The table lists the calculated formation energy and density of 17 crystals of space group Amm2. All values were obtained with r2SCAN in VASP.

| crystal | formation energy (eV/atom) | density (g/cm³) |
|---|---|---|
| ZrHf2Pb3O9 | -2.8225 | 9.363 |
| Ca2TaBiO6 | -2.6433 | 4.442 |
| IrWO5 | -1.4969 | 8.221 |
| TaNb5N6 | -1.3777 | 9.300 |
| Na4SeS | -1.1820 | 2.642 |
| ZrHfTiAlN | -1.0869 | 7.452 |
| Sc2Zr4GaTe2 | -0.7575 | 6.613 |
| Ta3VSe10 | -0.4564 | 5.116 |
| TiNbAl4 | -0.4471 | 4.348 |
| Zr4Ta2NiGe2 | -0.4355 | 9.305 |
| CdHg3TeSeS2 | -0.3009 | 7.015 |
| Ti2Mo2Si5Ge3 | -0.2889 | 6.234 |
| Mn5FeSi2 | -0.1734 | 6.410 |
| PtRu2W | -0.0746 | 16.525 |
| In2Cu3Ag | 0.0570 | 9.203 |
| SiGe6Pb | 0.1356 | 5.685 |
| ZrNbFe2 | 0.2460 | 8.214 |

Of all entries, PtRu2W has the highest density (16.525 g/cm³) and Na4SeS the lowest density (2.642 g/cm³). Ordering the crystals by formation energy gives no recognisable order in the density. Splitting the table gives 3 crystals that contain selenium, with a mean density of 4.924 g/cm³. The other crystals average 7.951 g/cm³.